For 15 films that contain nitrogen, we calculated the minimum direct gap and ionisation energy with PBE as implemented in GPAW 26.7.0.

| crystal | crystal structure | film | minimum direct gap (eV) | ionisation energy (eV) |
|---|---|---|---|---|
| Si2N2O(010) | Cmc2_1 | 11.1 Å | 3.153 | 6.586 |
| BN(110) | zinc blende | 7.7 Å | 3.062 | 6.572 |
| ZrWN2O2(010) | Pc | 5.1 Å | 2.228 | 7.235 |
| Si15P2N18(0001) | – | 7 Å, P at the surface | 1.739 | 5.787 |
| GaN(10-10) | wurtzite | 11.2 Å | 1.568 | 5.708 |
| ZnGeN2(010) | Pna2_1 | 13.0 Å | 1.542 | 5.979 |
| Al2PN(11-20) | R3m | 6.9 Å | 1.370 | 5.288 |
| B2AsN(010) | Cm | 5.6 Å | 1.266 | 5.254 |
| YScInN3(11-20) | P3m1 | 6.7 Å | 0.885 | 3.811 |
| Sc5InN6(100) | C2/m | 6.8 Å | 0.852 | 3.757 |
| Ge3N4(0001) | – | 8 Å, N at the surface | 0.693 | 5.914 |
| Sc2AlN3(010) | Immm | 8.9 Å | 0.690 | 3.831 |
| Sc2InN3(10-10) | P-3m1 | 11.3 Å | 0.420 | 3.747 |
| AlIn2N3(100) | Cmc2_1 | 5.1 Å | 0.314 | 4.783 |
| InN(110) | zinc blende | 14.3 Å | 0.298 | 5.178 |

Of all crystals listed, Si2N2O(010) has the largest minimum direct gap (3.153 eV), while InN(110) has the smallest minimum direct gap (0.298 eV). In most cases, the crystals with the higher ionisation energy also have the larger minimum direct gap. A departure from this pattern appears for InN(110) and Sc5InN6(100). The ionisation energy is higher for InN(110) (5.178 eV) than for Sc5InN6(100) (3.757 eV), yet the minimum direct gap is smaller for InN(110) (0.298 eV) than for Sc5InN6(100) (0.852 eV). Another counterexample is Ge3N4(0001). Although its ionisation energy (5.914 eV) is higher than that of Al2PN(11-20) (5.288 eV), its minimum direct gap (0.693 eV) is smaller than that of Al2PN(11-20) (1.370 eV). The mean minimum direct gap is 0.554 eV among the 5 crystals that contain indium and 1.731 eV among the others.